Density, volume per atom and band gap of crystals with the rock-salt structure

Below are 13 crystals with the rock-salt structure. The density, volume per atom and band gap in the table come from PBE+D4 calculations run in the unnamed plane-wave code.

\begin{tabular}{lrrr}
\hline
crystal & density (g/cm³) & volume per atom (Å³) & band gap (eV) \\
\hline
BiTe & 8.51 & 32.84 & 0.00 \\
CdO & 8.08 & 13.20 & 0.00 \\
NbC & 7.86 & 11.08 & 0.00 \\
SnO & 6.85 & 16.33 & 1.05 \\
NiO & 6.79 & 9.14 & 2.06 \\
SnTe & 6.54 & 31.28 & 0.09 \\
VN & 6.35 & 8.49 & 0.00 \\
TiC & 4.98 & 9.98 & 0.00 \\
MgSe & 4.25 & 20.16 & 1.83 \\
CaO & 3.37 & 13.83 & 3.65 \\
KBr & 2.74 & 36.01 & 4.45 \\
MgS & 2.71 & 17.28 & 2.83 \\
NaH & 1.45 & 13.78 & 3.85 \\
\hline
\end{tabular}

The band gap and the density tend to move in opposite directions in this table. Compare SnO with TiC: at 1.05 eV against 0.00 eV, the band gap of SnO is larger, while its density of 6.85 g/cm³ is higher than the 4.98 g/cm³ of TiC.